# Crystals of space group I4/mmm: minimum direct gaps

For 9 crystals of space group I4/mmm we calculated minimum direct gaps with PBE, using FLEUR MaX-R8.1, and collected the results in the table. Before these calculations, the structures were relaxed with r2SCAN. The mean atomic mass is fixed by the chemical formula rather than computed.

| crystal | minimum direct gap (eV) | mean atomic mass (u) |
|---|---|---|
| MgSc2O4 | 3.1 | 25 |
| Na2HgS2 | 1.9 | 62 |
| Na2HgO2 | 1.9 | 56 |
| Ca2ZnP2 | 1.2 | 41 |
| BaAg2S2 | 1.0 | 83 |
| Ca2ZnN2 | 1.0 | 35 |
| Ca2ZnAs2 | 0.9 | 59 |
| BaCu2S2 | 0.5 | 66 |
| Pb3Te2S | 0.4 | 151 |

No crystal here exceeds the minimum direct gap of MgSc2O4, which is 3.1 eV, and none falls below that of Pb3Te2S, which is 0.4 eV. In most pairs, the crystal with the higher mean atomic mass has the smaller minimum direct gap.

The tendency does not hold for Na2HgS2 and Ca2ZnN2. The mean atomic mass of Na2HgS2 is higher, at 62 u against 35 u, but its minimum direct gap is larger: 1.9 eV against 1.0 eV. The minimum direct gap shows no steady trend along Ca2ZnN2 1.0 eV, Ca2ZnP2 1.2 eV, Ca2ZnAs2 0.9 eV, although only one element is replaced, down its group.